Density and formation energy of crystals of space group I-43d

The table covers 18 crystals of space group I-43d. Each row gives density and formation energy as calculated with PET-OMat-S, using UPET 0.3.1.

| crystal | density (g/cm³) | formation energy (eV/atom) |
|---|---|---|
| La4As3 | 6.61 | -1.33 |
| La4Bi3 | 8.12 | -0.91 |
| Ge3N4 | 5.58 | -0.04 |
| Sr4Bi3 | 6.06 | -0.87 |
| Lu2C3 | 10.01 | -0.32 |
| La2C3 | 6.13 | -0.27 |
| La4Pb3 | 7.99 | -0.64 |
| Sr4Pb3 | 6.00 | -0.43 |
| Sr4Sn3 | 4.54 | -0.51 |
| Si3P4 | 2.63 | 0.01 |
| La4Sb3 | 6.69 | -1.14 |
| Sn3N4 | 6.40 | 0.28 |
| Hf3P4 | 9.11 | -1.00 |
| Sr4As3 | 4.43 | -1.08 |
| Y2C3 | 5.08 | -0.34 |
| Si3As4 | 4.20 | 0.14 |
| Sr4P3 | 3.67 | -1.02 |
| Si3N4 | 3.41 | -1.07 |

Of all the crystals here, Lu2C3 comes out with the highest density (10.01 g/cm³), while Si3P4 has the lowest (2.63 g/cm³). The density tells you little about the formation energy here. The two show no clear link in this table.